Results for point defects in crystals that contain aluminium: defect formation energy, maximum shift of a host atom and outward shift of the neighbours

This memo reports the defect formation energy, maximum shift of a host atom and outward shift of the neighbours of 18 point defects in crystals that contain aluminium. All values were calculated with SevenNet-0 using SevenNet.

| crystal | crystal structure | defect | defect formation energy (eV) | max. shift of a host atom (Å) | mean outward shift of neighbours (Å) |
|---|---|---|---|---|---|
| AlGaInAs3 | Imm2 | Al-on-Ga antisite, cell of 30 atoms | -0.321 | 0.02 | -0.02 |
| Al | fcc | Al vacancy, cell of 26 atoms | 0.606 | 0.02 | -0.02 |
| Al3Pt2 | P-3m1 | Al vacancy (6-fold site), cell of 29 atoms | -0.148 | 0.06 | 0.02 |
| AlGa5As6 | P3m1 | Ga-on-As antisite (site 2 of 6), cell of 36 atoms | 1.399 | 0.07 | 0.02 |
| AlGa3O6 | R3 | Ga-on-Al antisite, cell of 40 atoms | 3.015 | 0.07 | 0.06 |
| Hf2AlPt2Sb | I-42d | Sb-on-Al antisite, cell of 24 atoms | 0.288 | 0.10 | 0.10 |
| ScAlN2 | R-3m | Al-on-Sc antisite, cell of 28 atoms | 1.675 | 0.10 | -0.10 |
| TiAlRu2 | Heusler | Ti-on-Ru antisite, cell of 32 atoms | 0.673 | 0.11 | 0.10 |
| AlIn4Sb3As2 | R3m | Sb-on-As antisite (next to 3 Al and 1 In), cell of 30 atoms | 0.171 | 0.13 | 0.12 |
| Y2Sc3AlN6 | P3m1 | Y vacancy (site 2 of 2), cell of 35 atoms | 6.441 | 0.15 | 0.14 |
| TiNbAl6 | C2/m | Al vacancy (next to 8 Al, 1 Nb and 3 Ti), cell of 23 atoms | 1.420 | 0.20 | -0.04 |
| AlGaIn2O6 | R3 | In-on-Al antisite, cell of 40 atoms | 3.692 | 0.22 | 0.17 |
| AlGaInSb3 | Imm2 | Al vacancy, +2% biaxial strain in the (100) plane, cell of 29 atoms | 1.242 | 0.24 | -0.23 |
| TiAl3O6 | R3 | Al vacancy (site 3 of 3), cell of 39 atoms | 0.305 | 0.25 | 0.16 |
| AlAgTeSe | I2_12_12_1 | Ag vacancy, cell of 31 atoms | 0.160 | 0.26 | -0.19 |
| Sc2AlInO6 | R3 | Al-on-In antisite, cell of 40 atoms | -3.189 | 0.26 | -0.18 |
| Al3GaO6 | R3 | Al vacancy (site 3 of 3), cell of 39 atoms | 11.393 | 0.28 | 0.17 |
| Al2AsP | R3m | Al vacancy (next to 3 As and 1 P), +1% biaxial strain in the (0001) plane, cell of 63 atoms | 2.641 | 0.31 | -0.28 |

No clear relation between maximum shift of a host atom and defect formation energy is apparent in this table.